Computed volume per atom, maximum zone-centre phonon frequency without LO shift and minimum optical phonon frequency for a set of crystals of two elements

The volume per atom, maximum zone-centre phonon frequency without LO shift and minimum optical phonon frequency shown for these 9 crystals of two elements are calculated values, obtained with r2SCAN in VASP.

```
crystal   structure  volume per atom (Å³)  max. phonon at Γ, no LO shift (cm⁻¹)  min. optical phonon at Γ (cm⁻¹)
AlSb       wurtzite                  29.5                                 324.7                            50.36
NiSi           Pmmn                  11.3                                 422.2                           180.84
Li3Sb         Fm-3m                  17.5                                 345.2                           167.04
SiGe           R-3m                  21.4                                 475.9                            83.77
Th2Pd        I4/mcm                  26.7                                 135.1                            61.52
Si3Ge          P2/m                  20.7                                 503.9                            80.97
ThGa2      I4_1/amd                  22.1                                 264.5                            54.70
BaO        P6_3/mmc                  24.8                                 253.1                            76.37
HfRh3    Cu3Au type                  15.0                                 210.2                           132.73
```

Crystals with a larger volume per atom tend to have a lower minimum optical phonon frequency. One pair that goes against it is Li3Sb and HfRh3. Although Li3Sb has the larger volume per atom, 17.5 Å³ compared with 15.0 Å³, its minimum optical phonon frequency of 167.04 cm⁻¹ is higher than the 132.73 cm⁻¹ of HfRh3. At the top stands AlSb, whose volume per atom of 29.5 Å³ is the largest in the table. At the other end lies NiSi, at 11.3 Å³.